Debye temperature and mean nearest-neighbour distance computed for crystals that contain scandium

The following table reports the Debye temperature and mean nearest-neighbour distance of 9 crystals that contain scandium. All values were computed at the PET-OMat-S level with UPET.

| crystal | structure | elastic Debye temperature (K) | mean nearest-neighbour distance (Å) |
|---|---|---|---|
| ScAlAsP | Cc | 265.4 | 2.46 |
| Sc5In2N7 | I-4m2 | 438.4 | 2.13 |
| YSc2InN4 | Cmmm | 614.7 | 2.33 |
| ScV2BrN2 | P-6m2 | 573.5 | 2.12 |
| Sc2TiRu3 | P-3m1 | 379.2 | 2.70 |
| Sc2Fe17C3 | R-3m | 455.8 | 2.05 |
| ScAl3Ga2N6 | Cm | 682.6 | 1.93 |
| ScAl2BiO6 | R3 | 567.7 | 1.97 |
| ScVHg | I4mm | 245.7 | 2.90 |

The mean nearest-neighbour distance tends to be smaller where the Debye temperature is higher, although the trend is not strict. An exception is YSc2InN4: its Debye temperature (614.7 K) is higher than that of Sc2Fe17C3 (455.8 K), yet its mean nearest-neighbour distance (2.33 Å) is larger than that of Sc2Fe17C3 (2.05 Å). The mean nearest-neighbour distance ranges from 1.93 Å for ScAl3Ga2N6 to 2.90 Å for ScVHg.